The table lists density and minimum direct gap for 9 crystals of two elements, all computed with r2SCAN in VASP.

\begin{tabular}{lrr}
\hline
crystal & density (g/cm³) & minimum direct gap (eV) \\
\hline
CoAs2 (P2\_1/c) & 7.5 & 0.3 \\
HfGe (zinc blende) & 7.5 & 0.4 \\
BiP (wurtzite) & 6.3 & 1.2 \\
CdSb2 (Pna2\_1) & 5.5 & 0.9 \\
LuF3 (ReO3 type) & 5.2 & 8.5 \\
SiGe7 (P3m1) & 5.0 & 0.4 \\
ZrO2 (I4\_1/amd) & 4.7 & 4.7 \\
Si2Sn (Pm) & 3.9 & 0.4 \\
Si7Ge (Pm) & 2.7 & 0.6 \\
\hline
\end{tabular}

I see no consistent link between the density and the minimum direct gap in these data. Averaged over the 3 crystals that contain silicon, the density is 3.9 g/cm³, against 6.1 g/cm³ for the rest.